The following table covers 17 crystals of the Cu3Au type. Their lattice parameter a and density are not measured values but results of r2SCAN calculations that I carried out with VASP 6.6.1.

| crystal | a (Å) | density (g/cm³) |
|---|---|---|
| PaIr3 | 4.0685 | 19.915 |
| CuAu3 | 4.0124 | 16.823 |
| Au3Sn | 4.2374 | 15.487 |
| Ta3Cu | 4.0502 | 15.155 |
| Ni3Pt | 3.6240 | 12.950 |
| Pd3Pb | 4.0775 | 12.895 |
| ThPb3 | 4.8968 | 12.072 |
| MgHg3 | 4.4783 | 11.576 |
| MnPd3 | 3.9066 | 10.422 |
| Cu3Ag | 3.7297 | 9.554 |
| BaPb3 | 5.1048 | 9.457 |
| NaPb3 | 4.8852 | 9.181 |
| TiNi3 | 3.5760 | 8.132 |
| EuSn3 | 4.7423 | 7.897 |
| TiZn3 | 3.8803 | 6.935 |
| Ti3Al | 4.0419 | 4.290 |
| Sc3Zn | 4.3953 | 3.916 |

No clear trend links the densities in the table to the lattice parameters a. Crystals that contain titanium, of which there are 3, average 6.452 g/cm³ in density, while the others average 11.950 g/cm³.